# Calculated density, minimum optical phonon frequency and refractive index for crystals that contain fluorine

Listed below are 6 crystals that contain fluorine. Their density, minimum optical phonon frequency and refractive index were calculated in the unnamed code with PBEsol.

```
crystal,structure,density (g/cm³),min. optical phonon at Γ (cm⁻¹),long-wavelength refractive index
Li2HfF6,P-31m,5.1,153,1.526
Li2PbF6,P321,5.1,42,1.580
Li2SnF6,P321,3.9,57,1.484
Li2GeF6,P321,3.5,75,1.458
MgF2,rutile,3.1,85,1.428
Li2SiF6,P321,2.9,88,1.413
```

Refractive index is highest for Li2PbF6 (1.580) and lowest for Li2SiF6 (1.413). Crystals with a higher density mostly have a higher refractive index.